# Data for films that contain copper: work function and mean nearest-neighbour distance

The following table contains calculated values of the work function and mean nearest-neighbour distance for 10 films that contain copper. The calculations were carried out in CP2K with optB88-vdW.

| crystal | crystal structure | film | work function (eV) | mean nearest-neighbour distance (Å) |
|---|---|---|---|---|
| AlCu2Sn(10-10) | – | 7 Å, Al at the surface | 4.3 | 2.507 |
| CuSn(10-10) | – | 7 Å, Sn at the surface | 4.4 | 2.583 |
| Al2CuAg2(001) | – | 9 Å, Ag at the surface | 4.4 | 2.628 |
| Al2Cu(101) | I4/mcm | 3.7 Å | 4.5 | 2.495 |
| Al2CuAgAu(001) | – | 9 Å, Au at the surface | 4.6 | 2.553 |
| Al2NiCuAg(001) | – | 9 Å, Ni at the surface | 4.7 | 2.413 |
| Al2CuAgPt(001) | – | 9 Å, Pt at the surface | 4.8 | 2.512 |
| CuPd2(110) | – | 8 Å, Cu at the surface | 5.0 | 2.599 |
| NiCu5(100) | C2/m | 4.1 Å | 5.1 | 2.485 |
| Cu2AuSn(10-10) | – | 7 Å, Au at the surface | 5.3 | 2.562 |

No clear relation between the mean nearest-neighbour distance and the work function is seen in this table. Of the crystals listed, Al2CuAg2(001) has the largest mean nearest-neighbour distance, at 2.628 Å, and Al2NiCuAg(001) the smallest, at 2.413 Å.